For 13 films with (11-20) faces we tabulate the mean nearest-neighbour distance and surface energy. These are computed results, obtained with PET-OMat-S using UPET.

| crystal | crystal structure | film | mean nearest-neighbour distance (Å) | surface energy (J/m²) |
|---|---|---|---|---|
| RuMo(11-20) | WC type | 12.3 Å | 2.651 | 2.6 |
| FeNi(11-20) | R-3m | 8.7 Å | 2.431 | 2.3 |
| GeC(11-20) | R-3m | 13.0 Å | 1.758 | 1.5 |
| HfAl(11-20) | WC type | 6.1 Å | 2.824 | 1.3 |
| Cu3Au(11-20) | R-3m | 6.7 Å | 2.501 | 1.2 |
| AlInO3(11-20) | R3c | 5.2 Å | 1.929 | 1.1 |
| Si6GeC(11-20) | R3m | 3.7 Å | 2.121 | 0.9 |
| Si2Ge3C3(11-20) | P3m1 | 8.2 Å | 1.929 | 0.9 |
| NaYbS2(11-20) | R-3m | 3.9 Å | 2.589 | 0.6 |
| Al3SbAs2(11-20) | P3m1 | 4.2 Å | 2.460 | 0.5 |
| AlGa2In2As5(11-20) | R3m | 4.1 Å | 2.474 | 0.4 |
| GaInBiAs(11-20) | R3m | 6.6 Å | 2.605 | 0.4 |
| Zn2SeS(11-20) | P3m1 | 3.9 Å | 2.307 | 0.2 |

For the mean nearest-neighbour distance, the extremes are HfAl(11-20) (2.824 Å) and GeC(11-20) (1.758 Å), the former being the largest and the latter the smallest. Across the table, the mean nearest-neighbour distance does not follow the surface energy in any clear way.